Calculated values of the minimum direct gaps are reported for 11 crystals of space group I4/mmm. GPAW was used throughout, with GLLB-SC as the method. All calculations were performed on geometries previously relaxed with r2SCAN. The mean atomic mass is included for reference and is derived from the chemical formula rather than from the calculations.

| crystal | mean atomic mass (u) | minimum direct gap (eV) |
|---|---|---|
| Cs2HgO2 | 99.68 | 4.6 |
| Ba2CdN2 | 83.02 | 1.6 |
| Ba2SnO4 | 65.34 | 5.6 |
| Sr2HfO4 | 59.68 | 6.8 |
| Ba2GeO4 | 58.76 | 5.1 |
| Na2HgO2 | 55.71 | 4.1 |
| Sr2SnO4 | 51.14 | 5.8 |
| Zr2HfO6 | 50.77 | 6.4 |
| Sc2InN3 | 41.13 | 2.1 |
| SrC2 | 37.21 | 4.5 |
| CaC2 | 21.37 | 4.1 |

No clear relation between the mean atomic mass and the minimum direct gap is apparent in this table. Of all entries, Sr2HfO4 shows the largest minimum direct gap (6.8 eV) and Ba2CdN2 the smallest (1.6 eV).